Point defects in crystals that contain oxygen: maximum atomic spin moment and gap between filled and empty levels

Using VASP 6.6.1 with DSH, we obtained the maximum atomic spin moment and gap between filled and empty levels of 10 point defects in crystals that contain oxygen, listed in the table below. Before these calculations, all structures were relaxed with a different method, r2SCAN.

```
crystal   crystal structure                                     defect  max. spin moment of an atom (μB)  gap between filled and empty levels (eV)
NbPO5                P4/nmm                 Sn-doped, cell of 28 atoms                             0.804                                      3.55
LiO                P6_3/mmc                 Be-doped, cell of 32 atoms                             0.471                                      5.42
LiNbO3                  R-3                 Hg-doped, cell of 40 atoms                             0.409                                      1.54
K2TaNbO6                 Cm  K vacancy (site 1 of 2), cell of 29 atoms                             0.102                                      0.00
BaZrO3     cubic perovskite                  P-doped, cell of 40 atoms                             0.344                                      2.19
SrO               rock salt                 As-doped, cell of 32 atoms                             0.403                                      0.00
SiO2               P4_12_12                                   6.25% Fe                             4.136                                      3.39
YGaO3                P6_3cm                 Cd-doped, cell of 30 atoms                             0.282                                      2.21
ZrSiO4               I4_1/a                  B-doped, cell of 60 atoms                             0.244                                      1.49
AlAgSiO4                I-4                 Sn-doped, cell of 35 atoms                             0.283                                      1.84
```

As the maximum atomic spin moment grows, the gap between filled and empty levels tends to grow with it, though not in every case. Hg-doped LiNbO3 and Cd-doped YGaO3 go against this tendency. Hg-doped LiNbO3 has the larger maximum atomic spin moment (0.409 μB against 0.282 μB), yet its gap between filled and empty levels, 1.54 eV, is smaller than that of Cd-doped YGaO3, 2.21 eV. As-doped SrO and Sn-doped AlAgSiO4 do not follow the tendency either. As-doped SrO reaches the larger maximum atomic spin moment of the two (0.403 μB against 0.283 μB), yet its gap between filled and empty levels (0.00 eV) is smaller than that of Sn-doped AlAgSiO4 (1.84 eV). Of all entries, SiO2 with 6.25% Fe has the largest maximum atomic spin moment, 4.136 μB, and the K vacancy in K2TaNbO6 the smallest, 0.102 μB.